Volume per atom, minimum optical phonon frequency and band gap of crystals that contain barium

We calculated the volume per atom, minimum optical phonon frequency and band gap of 6 crystals that contain barium with PBE, running the calculations in the unnamed code. The table gathers the results. The mean atomic mass is listed for convenience. It is taken from the formula, not from the calculations.

| crystal | mean atomic mass (u) | volume per atom (Å³) | min. optical phonon at Γ (cm⁻¹) | band gap (eV) |
|---|---|---|---|---|
| BaPd2BiSb (Pmm2) | 136.2 | 26.05 | -29.1 | 0.00 |
| BaLi2Si4 (Ima2) | 37.6 | 23.26 | -47.9 | 0.89 |
| Ba2MnO3 (C2/c) | 62.9 | 18.18 | 50.9 | 0.71 |
| Ba2ZrNbO6 (Fm-3m) | 55.5 | 14.53 | 101.6 | 0.00 |
| Ba2SrSn3O9 (Cmmm) | 57.5 | 14.32 | -44.2 | 0.65 |
| BaSr2MgSi2O8 (P-3m1) | 37.2 | 13.50 | 48.6 | 4.81 |

Sort the rows by mean atomic mass and the band gap mostly drops as you go, so a higher mean atomic mass usually means a smaller band gap. The trend breaks for Ba2MnO3 and Ba2ZrNbO6: Ba2MnO3 has a higher mean atomic mass (62.9 u, against 55.5 u for Ba2ZrNbO6), but the band gap of Ba2MnO3 is larger, at 0.71 eV against 0.00 eV. BaLi2Si4 and BaSr2MgSi2O8 have nearly the same mean atomic mass, 37.6 u and 37.2 u, but clearly different band gap: 0.89 eV against 4.81 eV. Look first for negative entries among the phonon frequencies. Each one stands for an imaginary frequency, which shows that this form of the structure is not stable.